We calculated the density, volume per atom and band gap of 14 crystals that contain selenium with PBE, using VASP. The table shows the results.

| crystal | structure | density (g/cm³) | volume per atom (Å³) | band gap (eV) |
|---|---|---|---|---|
| Cd6Se5S | P3m1 | 5.220 | 29.2 | 0.6 |
| AlInSe3 | P6_3/mmc | 5.020 | 25.1 | 0.0 |
| SnSe2 | P6_222 | 3.543 | 43.2 | 0.2 |
| Mg3ZnSeS3 | Cm | 2.801 | 23.2 | 2.5 |
| NbTl3Se2S2 | Fmm2 | 6.170 | 31.2 | 1.9 |
| CaSn3Se4 | Pm-3m | 5.376 | 27.5 | 0.0 |
| Sn2Pb2SeS3 | P4/mmm | 6.384 | 26.9 | 0.0 |
| Hg2Sn2TeSeS2 | Pmm2 | 7.174 | 26.3 | 0.0 |
| Zr3HfSe8 | P1 | 6.251 | 24.0 | 0.4 |
| Mg3SeO2 | P-3m1 | 3.898 | 13.1 | 0.0 |
| Sc2SeN | P4/mmm | 4.684 | 16.2 | 0.0 |
| Sc2Sb2Te5Se | Pm | 5.511 | 31.7 | 0.8 |
| Zn2InAuSe4 | I-42m | 6.050 | 26.0 | 0.0 |
| Lu4Se3O3 | Cm | 8.223 | 19.9 | 1.8 |

SnSe2 has the largest volume per atom in the table, 43.2 Å³, and Mg3SeO2 has the smallest, 13.1 Å³. For these crystals, knowing the band gap says little about the volume per atom. Grouping the crystals shows that the 4 which contain tin reach a mean volume per atom of 31.0 Å³, against 24.0 Å³ for the others. The results say nothing about whether each crystal can be made. Some of them have been described only on paper.